This brief covers 16 crystals that contain antimony. Their formation energy and density of states near the Fermi level, as listed in the table, were calculated with PBE in Quantum ESPRESSO 7.5. The mean atomic mass requires no calculation beyond the formula and is given for reference.

```
crystal,structure,formation energy (eV/atom),DOS within 0.2 eV of the Fermi level (states/eV per atom),mean atomic mass (u)
Ca2FeSbO6,P4/mmm,-1.9384,0.28,35
NiSbO3,P4mm,-0.8149,0.40,46
HfNi2Sb,P6_3/mmc,-0.5308,0.68,104
Ti3Sb,Pm-3n,-0.3776,1.71,66
BaAu4Sb2,R-3m,-0.3536,0.25,167
Pb2SbCl,P4/mmm,-0.3280,0.27,143
PdBiSb,P-1,-0.2360,0.41,146
CuPtSb,half-Heusler,-0.1990,0.49,127
TiFeSb4,I422,-0.1199,0.69,98
Ta6AlSb,Pm-3,-0.0960,1.17,154
In2SbAs,R-3m,-0.0135,0.55,107
Ni6PbSb,P4/mmm,0.0126,0.58,85
AlSb3P4,P-4m2,0.1742,0.34,65
GaIn2SbN4,Cm,0.2200,0.10,60
Ta2Sb,P6_3/mmc,0.2680,0.76,161
B2SbN,P-4m2,0.6580,0.35,39
```

Within this set, the formation energy shows no consistent dependence on the mean atomic mass. Among the crystals listed, B2SbN has the highest formation energy (0.6580 eV/atom) and Ca2FeSbO6 the lowest (-1.9384 eV/atom).